### Table of maximum atomic spin moment and maximum gap near the Fermi level for point defects in crystals that contain titanium

For 6 point defects in crystals that contain titanium, the maximum atomic spin moment and maximum gap near the Fermi level were calculated with HSEsol using the unnamed plane-wave code. The results are collected in the following table. The geometries were not optimized with the present method. They had been relaxed with PBE in advance.

| crystal | crystal structure | defect | max. spin moment of an atom (μB) | max. gap near the Fermi level (eV) |
|---|---|---|---|---|
| ZrTiS4 | Pmmn | Fe-doped, cell of 24 atoms | 3.4 | 0.675 |
| BaSrTi2O6 | P4mm | Ti vacancy (6-fold site), cell of 29 atoms | 0.6 | 1.070 |
| HfTiO4 | C2/m | Hf vacancy, cell of 35 atoms | 0.5 | 2.207 |
| Mg2TiO4 | spinel | Mg-on-Ti antisite, cell of 28 atoms | 0.4 | 4.104 |
| BaTiO3 | P4mm | O vacancy (2-fold site), cell of 39 atoms | 0.2 | 2.649 |
| MgTiO3 | R-3 | Sb-doped, cell of 40 atoms | 0.1 | 2.522 |

Of all crystals listed, the Mg-on-Ti antisite in Mg2TiO4 shows the largest maximum gap near the Fermi level (4.104 eV). At the other end of the range stands Fe-doped ZrTiS4, with 0.675 eV. Crystals with a larger maximum atomic spin moment tend to have a smaller maximum gap near the Fermi level, although the relation is not strict. Against this tendency, the Mg-on-Ti antisite in Mg2TiO4 has a larger maximum atomic spin moment than Sb-doped MgTiO3 (0.4 μB and 0.1 μB) but a larger maximum gap near the Fermi level (4.104 eV and 2.522 eV).